Set: 12 crystals that contain oxygen. Quantities: maximum atomic spin moment and density. Source: PBEsol calculations in VASP 6.6.1. Mean atomic mass is a property of the formula, not an output of the calculations.

\begin{tabular}{lrrrr}
\hline
crystal & structure & mean atomic mass (u) & max. spin moment of an atom (μB) & density (g/cm³) \\
\hline
Li4Cr3NiO8 & R-3m & 23.15 & 2.6 & 4.5 \\
Ca2MnCuO6 & P4/mmm & 29.46 & 2.0 & 4.7 \\
ZrHfV2O8 & P422 & 41.63 & 0.9 & 6.8 \\
FeSbO3 & R3m & 45.12 & 2.9 & 6.2 \\
HfTiNbMoO8 & P2 & 45.27 & 1.8 & 5.9 \\
HfNb2VO8 & P2/m & 45.27 & 1.9 & 6.6 \\
CoCuPd2O4 & P2/m & 49.91 & 0.5 & 7.9 \\
ZrHfRu2O8 & C222 & 49.99 & 1.0 & 6.4 \\
KLaHfRuO6 & F-43m & 55.36 & 1.4 & 7.3 \\
MgCd2Cu2HgO6 & Cm & 56.07 & 0.5 & 6.8 \\
Cd5CuO6 & P31m & 60.13 & 0.6 & 6.5 \\
Ba2Fe2Se2Cl2O & I4/mmm & 70.13 & 3.4 & 5.5 \\
\hline
\end{tabular}

In most cases, where the maximum atomic spin moment is larger, the density is lower. The trend fails for KLaHfRuO6 against Cd5CuO6. Maximum atomic spin moment: 1.4 μB and 0.6 μB. Density: 7.3 g/cm³ and 6.5 g/cm³. The density of KLaHfRuO6 is higher despite the larger maximum atomic spin moment. Among the 4 crystals that contain copper, the mean maximum atomic spin moment is 0.9 μB. Among the others it is 2.0 μB.